In this exercise we work with 10 arsenic-doped crystals, whose gap between filled and empty levels, maximum atomic spin moment and substitution energy were computed at the PBEsol level in Quantum ESPRESSO.

```
crystal	crystal structure	defect	gap between filled and empty levels (eV)	max. spin moment of an atom (μB)	substitution energy (eV)
Si2N2O	Cmc2_1	As-doped, cell of 30 atoms	0.712	0.286	6.8
Mg6ZnCdO8	P4/mmm	As-doped, cell of 32 atoms	0.000	0.293	7.8
KTaO3	cubic perovskite	As-doped, cell of 40 atoms	0.000	0.337	8.7
Na14Mn2O9	P-3	As-doped, cell of 25 atoms	0.000	3.292	3.9
Al2O3	R-3c	As-doped, cell of 40 atoms	0.580	0.241	11.6
Ta2O5	Pbam	As-doped, cell of 28 atoms	0.844	0.393	5.5
In2PO5	P-1	As-doped, cell of 32 atoms	0.091	0.215	6.2
La3YO6	P3m1	As-doped, cell of 30 atoms	0.063	0.357	6.7
CsAuTe	Pmma	As-doped, −2.4% biaxial strain in the (001) plane, cell of 24 atoms	0.000	0.247	1.4
CsRbIn2Te4	C2	As-doped, cell of 32 atoms	0.143	0.334	1.6
```

For this set, knowing maximum atomic spin moment tells us little about gap between filled and empty levels.

The defects are neutral, and their energies are for atoms exchanged with the pure elements.